**Bulk modulus, shear modulus, minimum direct gap and Poisson's ratio of crystals of space group Cmmm that contain oxygen, calculated values**

Below are 19 crystals of space group Cmmm that contain oxygen with their bulk modulus, shear modulus, minimum direct gap and Poisson's ratio. The values were calculated with PBEsol, using the unnamed plane-wave code.

```
crystal     bulk modulus (GPa)  shear modulus (GPa)  minimum direct gap (eV)  Poisson's ratio
La4TeSO4                    75                 29.8                      2.4            0.325
MgZnO2                     121                 33.6                      2.0            0.373
TaSbO5                     137                 56.3                      0.4            0.320
TaSbO4                     160                 61.6                      0.9            0.330
Sr3Zr2TiO9                 164                 74.2                      2.9            0.303
SiSn2PbO8                  193                 90.3                      0.2            0.298
HfSnO4                     206                 95.7                      2.3            0.299
ZrHfO4                     216                 98.7                      3.7            0.302
TiSnO4                     209                100.1                      1.7            0.294
Zr3GeO8                    212                100.8                      2.3            0.295
Ba2CaTi3O9                 183                104.1                      1.9            0.261
Mg3ZnO4                    164                105.5                      3.4            0.236
ZrGeO4                     218                107.6                      1.4            0.288
HfSiSn2O8                  217                109.9                      2.2            0.283
HfGeO4                     225                114.2                      1.6            0.283
ZrGe3O8                    219                114.4                      1.9            0.278
SiGeSn2O8                  226                116.6                      1.4            0.280
TiSiO4                     256                149.8                      1.1            0.255
ZrSi3O8                    259                152.1                      2.9            0.255
```

Of the crystals in the table, MgZnO2 has the highest Poisson's ratio, 0.373, and Mg3ZnO4 the lowest Poisson's ratio, 0.236. As a tendency, a higher shear modulus goes with a lower Poisson's ratio. An exception is SiGeSn2O8: its shear modulus is higher than that of Mg3ZnO4 (116.6 GPa against 105.5 GPa), yet its Poisson's ratio is higher (0.280 against 0.236). HfGeO4 and Ba2CaTi3O9 do not fit the tendency either. With 114.2 GPa, the shear modulus of HfGeO4 is higher than the 104.1 GPa of Ba2CaTi3O9, but the Poisson's ratio of HfGeO4 is higher, at 0.283 against 0.261. The calculations do not establish that all of these crystals can be made. A few of them exist only on paper.